We calculated the degree of spin polarisation near the Fermi level, density of states near the Fermi level and net spin moment per atom of 9 crystals that contain palladium with WC, using SIESTA 5.4.2. The results are collected in the table. Before these calculations, all structures had already been relaxed with PBE.

```
crystal    structure  degree of spin polarisation (%)  DOS within 0.2 eV of the Fermi level (states/eV per atom)  net moment per atom (μB)
NiPd5          P-3m1                             44.8                                                      1.736                     0.390
CoNi3Pd2        Amm2                             76.5                                                      1.380                     0.772
CoNiPdPt        Cmmm                             62.9                                                      1.226                     0.799
FePd3     Cu3Au type                             45.7                                                      0.815                     1.080
CoPd            R-3m                             76.0                                                      1.174                     1.101
Co2PdPt         Pmmm                             72.4                                                      1.263                     1.146
FeNiPdPt        Pmmm                             55.8                                                      0.795                     1.174
FeCoNiPd        Pmmm                             62.7                                                      0.791                     1.422
Fe3Pd           Cmmm                             57.1                                                      0.792                     2.110
```

The net spin moment per atom and the density of states near the Fermi level mostly moved in opposite directions: where the net spin moment per atom was larger, the density of states near the Fermi level was usually lower. The trend did not hold for Co2PdPt and FePd3: Co2PdPt had the larger net spin moment per atom (1.146 μB, against 1.080 μB for FePd3), but its density of states near the Fermi level, 1.263 states/eV per atom, was higher than that of FePd3, 0.815 states/eV per atom. Taking only the 4 crystals that contain iron gave a mean density of states near the Fermi level of 0.798 states/eV per atom. The other crystals averaged 1.356 states/eV per atom. The density of states near the Fermi level was highest for NiPd5 (1.736 states/eV per atom) and lowest for FeCoNiPd (0.791 states/eV per atom).